For 6 films that contain silicon, the minimum direct gap and ionisation energy were calculated with PBE. The calculations were run in Quantum ESPRESSO, and the results are collected in the table below. The crystal structures had been relaxed with r2SCAN before these calculations.

```
crystal         crystal structure              film  minimum direct gap (eV)  ionisation energy (eV)
SiGe(0001)                  P-6m2  12.9 Å, H-capped                      0.8                    4.34
Si3Ge(110)                   Cmcm   6.3 Å, H-capped                      1.4                    4.81
ZnSiN2(11-20)                P3m1             9.1 Å                      1.1                    5.04
SiO2(100)                P4_12_12            10.1 Å                      2.5                    6.74
ZrSiGe2O8(100)               Cmmm             9.3 Å                      1.1                    6.83
Cs2SiF6(110)                Fm-3m            12.5 Å                      6.4                    7.71
```

The minimum direct gap ranges from 0.8 eV for SiGe(0001) to 6.4 eV for Cs2SiF6(110). The minimum direct gap and the ionisation energy tend to increase together. The tendency does not hold for Si3Ge(110) and ZrSiGe2O8(100). Of the two, Si3Ge(110) has the larger minimum direct gap, at 1.4 eV compared with 1.1 eV. Its ionisation energy, however, is lower: 4.81 eV compared with 6.83 eV. A mean minimum direct gap of 1.1 eV is found for the 3 crystals that contain germanium. The rest of the table gives a mean of 3.3 eV.